For 9 crystals of three elements, the elastic constant C13, Young's modulus and elastic constant C12 were calculated with PET-MAD-S 1.6 in UPET. The results are given in the following table.

```
crystal,structure,C13 (GPa),Young's modulus (GPa),C12 (GPa)
W4MoN5,P-6m2,234.07,334,203.4
Al5InN6,P4/mmm,165.35,407,44.8
ZrGeO4,I4_1/a,132.42,251,172.9
MgZn4O5,I-4m2,128.71,114,76.9
HgGeN2,P3m1,94.09,140,82.0
InHgPt,P3m1,85.52,40,82.6
SrCdF4,P4/mmm,59.16,71,74.8
Y3Ge2F,P-4m2,57.46,46,48.7
Rb4PBr,P-6m2,3.87,13,20.4
```

Of the crystals in the table, Al5InN6 has the highest Young's modulus, at 407 GPa, and Rb4PBr has the lowest, at 13 GPa. As a rule, though not without exceptions, the crystals with the higher elastic constant C13 are also those with the higher Young's modulus. This does not hold for W4MoN5 and Al5InN6. The elastic constant C13 is 234.07 GPa for W4MoN5 and 165.35 GPa for Al5InN6, whereas the Young's modulus is 334 GPa for W4MoN5 and 407 GPa for Al5InN6, so that the Young's modulus of W4MoN5 is lower. Separating the 3 crystals that contain nitrogen from the rest gives mean Young's moduli of 294 GPa and 89 GPa, respectively.